**Formation energies across crystals of space group I4/mmm**

For 12 crystals of space group I4/mmm we calculated the formation energies with RPA@r2SCAN in VASP 6.6.1, and the table collects those values. The structures weren't relaxed again. They had been relaxed with r2SCAN before. The mean atomic mass is set by the formula alone, and the calculations don't enter into it.

```
crystal,mean atomic mass (u),formation energy (eV/atom)
TaPd2,131,-0.490
Pd2Mo,103,0.015
Nb2Ru,96,-0.212
Ga7In,75,0.096
GaSe,74,-0.461
InO,65,-1.529
VGe2,65,-0.124
As2SeO2,52,-0.504
HfTi3N4,47,-1.759
NbAl3,43,-0.464
GaO,43,-1.729
AlO,21,-2.653
```

The formation energy spans from -2.653 eV/atom for AlO up to 0.096 eV/atom for Ga7In. If you sort by formation energy, you'll see that the mean atomic mass mostly goes up along with it, so a higher formation energy tends to come with a higher mean atomic mass. If you compare VGe2 with TaPd2, it goes against the trend. VGe2 has the higher formation energy (-0.124 eV/atom against -0.490 eV/atom), and still its mean atomic mass (65 u) is lower than that of TaPd2 (131 u). We can write down one more exception with NbAl3 and InO. The formation energy is higher for NbAl3, -0.464 eV/atom compared with -1.529 eV/atom for InO. For mean atomic mass, though, the value of NbAl3, 43 u, is lower than the value of InO, 65 u. Now follow one series down a group of the periodic table: AlO -2.653 eV/atom, GaO -1.729 eV/atom, InO -1.529 eV/atom. The formation energy goes up at each step. Averaged over the 4 crystals that contain oxygen, the formation energy is -1.604 eV/atom, while the others come to -0.425 eV/atom.